For 8 crystals of space group I4mm that contain oxygen, the table gives the band gap and lattice parameter c as calculated with LDA in the unnamed code.

| crystal | band gap (eV) | c (Å) |
|---|---|---|
| GaBiTeO2 | 0.00 | 12.3409 |
| InBiSeO2 | 0.00 | 12.0348 |
| BaCaHf2O6 | 3.64 | 8.2924 |
| InBiSO2 | 0.19 | 11.6985 |
| SrGdCuO4 | 0.00 | 11.9798 |
| K2TaNbO6 | 1.82 | 7.9232 |
| BaHf2PbO6 | 3.42 | 8.2690 |
| SrEuCuO4 | 0.00 | 11.9490 |

In most cases, a crystal with a larger lattice parameter c has a smaller band gap. Compare BaCaHf2O6 and K2TaNbO6: the lattice parameter c of BaCaHf2O6 is larger (8.2924 Å against 7.9232 Å), but its band gap is larger (3.64 eV against 1.82 eV). With LDA, band gaps typically come out smaller than in measurements.